**Computed change in volume per atom, gap between filled and empty levels and distance to the site's neighbours of selenium-doped crystals**

The table lists the change in volume per atom, gap between filled and empty levels and distance to the site's neighbours of 8 selenium-doped crystals, calculated at the r2SCAN+D3(BJ) level with the unnamed plane-wave code.

| crystal | crystal structure | defect | change in volume (%) | gap between filled and empty levels (eV) | mean distance to neighbours (Å) |
|---|---|---|---|---|---|
| AlIn3BiAs3 | Amm2 | Se-doped, cell of 32 atoms | −1.143 | 0.000 | 2.6872 |
| As2S3 | C2/m | Se-doped, cell of 30 atoms | 1.458 | 0.000 | 2.5717 |
| GeO2 | P4_2/mnm | Se-doped, cell of 48 atoms | 1.608 | 2.205 | 1.9903 |
| GaP | zinc blende | Se-doped, cell of 32 atoms | 1.766 | 0.384 | 2.5887 |
| YN | rock salt | Se-doped, cell of 54 atoms | 2.052 | 0.000 | 2.6496 |
| Ba3SrTa2O9 | P6_3/m | Se-doped, cell of 30 atoms | 3.200 | 2.615 | 2.7947 |
| CaSnO3 | R-3 | Se-doped, cell of 40 atoms | 3.407 | 2.946 | 2.5903 |
| TaBiO4 | P-1 | Se-doped, cell of 24 atoms | 5.356 | 2.348 | 2.5435 |

Separating the 4 crystals that contain oxygen from the rest gives mean gap between filled and empty levels values of 2.529 eV and 0.096 eV, respectively. The change in volume per atom generally follows the gap between filled and empty levels, being larger in crystals whose gap between filled and empty levels is larger. This tendency is not without exceptions. Although Se-doped GeO2 has the larger gap between filled and empty levels (2.205 eV against 0.000 eV for Se-doped YN), its change in volume per atom of 1.608 % is smaller than that of Se-doped YN, 2.052 %.